Calculations with r2SCAN in VASP 6.6.1 give the gap between filled and empty levels, outward shift of the neighbours and maximum shift of a host atom of 7 point defects in crystals that contain oxygen, collected in the table.

| crystal | crystal structure | defect | gap between filled and empty levels (eV) | mean outward shift of neighbours (Å) | max. shift of a host atom (Å) |
|---|---|---|---|---|---|
| SiGe3O8 | C2/m | Si-on-Ge antisite (site 2 of 2), cell of 36 atoms | 3.140 | -0.073 | 0.1 |
| Si2GeSnO8 | Immm | O vacancy (next to 1 Ge, 1 Si and 1 Sn), cell of 35 atoms | 2.716 | -0.101 | 0.4 |
| AgReO4 | I4_1/a | O vacancy, cell of 23 atoms | 1.723 | -0.025 | 1.4 |
| LaYP2O8 | I-4m2 | P vacancy (site 2 of 2), cell of 35 atoms | 1.170 | -0.160 | 0.4 |
| Na2SeO4 | Fddd | Se-on-Na antisite, cell of 28 atoms | 1.143 | 0.174 | 0.4 |
| WMoO6 | P4/n | Mo-on-W antisite, cell of 32 atoms | 1.026 | -0.008 | 0.0 |
| SnO2 | I4_1/amd | Sn vacancy, cell of 29 atoms | 0.000 | 0.203 | 0.5 |

A larger outward shift of the neighbours mostly goes with a smaller gap between filled and empty levels. The Si-on-Ge antisite in SiGe3O8 departs from this trend: its outward shift of the neighbours of -0.073 Å exceeds the -0.160 Å of the P vacancy in LaYP2O8, yet its gap between filled and empty levels of 3.140 eV is larger than the 1.170 eV of the P vacancy in LaYP2O8. Among these crystals, the gap between filled and empty levels of the Si-on-Ge antisite in SiGe3O8 is largest, at 3.140 eV. That of the Sn vacancy in SnO2 is smallest, at 0.000 eV.